**Band gap, density and mean nearest-neighbour distance across a set of crystals that contain phosphorus**

The table lists 7 crystals that contain phosphorus together with their band gap, density and mean nearest-neighbour distance, as calculated with SCAN0 in VASP.

```
crystal            band gap (eV)  density (g/cm³)  mean nearest-neighbour distance (Å)
Be2SiGeAs2P2 (P1)            2.2              3.9                                 2.21
AgAu2PSe4 (I-42m)            1.2              7.4                                 2.37
Be2SiGeP4 (I-4)              2.4              3.0                                 2.19
Cu2AgPSe4 (I-42m)            2.4              5.6                                 2.32
Li2AgPSe4 (I-42m)            3.4              4.3                                 2.33
BP (zinc blende)             2.8              3.0                                 1.95
CdGeP2 (I-42d)               2.6              4.6                                 2.38
```

Where the mean nearest-neighbour distance is larger, the density is usually higher too. Compare Li2AgPSe4 with Cu2AgPSe4. The mean nearest-neighbour distance is larger for Li2AgPSe4 (2.33 Å against 2.32 Å), but the density of Li2AgPSe4 is lower (4.3 g/cm³ against 5.6 g/cm³).